This table contains minimum direct gap and effective hole mass of 14 crystals of three elements, computed at the PBE+D3(BJ) level with CP2K 2026.2. Before these calculations, the structures were relaxed with r2SCAN.

\begin{tabular}{lrr}
\hline
crystal & minimum direct gap (eV) & hole mass (mₑ) \\
\hline
Al2In3Sb5 (C2) & 0.353 & 0.06 \\
Al2Ga3Sb5 (C2) & 0.591 & 0.09 \\
AlGa4As5 (R3m) & 0.636 & 0.10 \\
Cd3Se2S (R3) & 0.710 & 0.22 \\
K2PbBr6 (P4/mnc) & 0.766 & 1.33 \\
Al2B3Sb5 (C2) & 1.328 & 0.19 \\
LiInTe2 (I-42d) & 1.387 & 0.32 \\
CsCu2Br3 (Cmcm) & 1.469 & 1.94 \\
In2Ge2O7 (Fd-3m) & 1.506 & 1.77 \\
LiInSe2 (I-42d) & 1.628 & 0.44 \\
Al4GaP5 (Imm2) & 1.664 & 0.32 \\
LiInS2 (I-42d) & 2.212 & 0.58 \\
Mg2Ge3O8 (C2/m) & 3.547 & 2.60 \\
Si11GeN16 (P1) & 4.534 & 1.43 \\
\hline
\end{tabular}

Of the listed crystals, Mg2Ge3O8 has the largest effective hole mass, at 2.60 mₑ, and Al2In3Sb5 the smallest, at 0.06 mₑ. In general, the effective hole mass is larger where the minimum direct gap is larger. Not all crystals follow this pattern. For LiInS2, the minimum direct gap is 2.212 eV and thus larger than the 1.469 eV of CsCu2Br3, while the effective hole mass of LiInS2 (0.58 mₑ) is smaller than that of CsCu2Br3 (1.94 mₑ). A second departure is seen between Al4GaP5 and K2PbBr6. The minimum direct gap is larger for Al4GaP5 (1.664 eV) than for K2PbBr6 (0.766 eV), whereas the effective hole mass is smaller for Al4GaP5 (0.32 mₑ) than for K2PbBr6 (1.33 mₑ).